### Calculated mean nearest-neighbour distance, minimum direct gap, ionisation energy and electron affinity of films that contain tungsten

I calculated the mean nearest-neighbour distance, minimum direct gap, ionisation energy and electron affinity of 6 films that contain tungsten with PBE, using VASP, and put the results in the table below.

```
crystal       crystal structure    film  mean nearest-neighbour distance (Å)  minimum direct gap (eV)  ionisation energy (eV)  electron affinity (eV)
WO3(100)                 P4/ncc  10.7 Å                                 1.80                      1.4                    8.61                   7.177
MgWO4(001)                 P2/c   5.0 Å                                 1.82                      4.4                    7.78                   3.373
AlGaWO6(100)            P-42_1m   6.9 Å                                 1.84                      2.0                    7.71                   5.719
HgWTeO6(100)            P-42_1m   5.3 Å                                 1.85                      3.0                    7.32                   4.327
CaWO4(001)               I4_1/a   5.8 Å                                 1.89                      4.3                    7.55                   3.287
ZrWN2O2(010)                 Pc   5.1 Å                                 1.92                      2.2                    7.24                   5.000
```

The mean nearest-neighbour distance ranges from 1.80 Å for WO3(100) up to 1.92 Å for ZrWN2O2(010). I see a tendency for a higher ionisation energy to come with a smaller mean nearest-neighbour distance, with a few entries that don't follow it. I'd point to CaWO4(001) and HgWTeO6(100) as one exception. The ionisation energy is 7.55 eV for CaWO4(001) and 7.32 eV for HgWTeO6(100), while the mean nearest-neighbour distance is 1.89 Å for CaWO4(001) and 1.85 Å for HgWTeO6(100), so the mean nearest-neighbour distance of CaWO4(001) is larger despite its higher ionisation energy.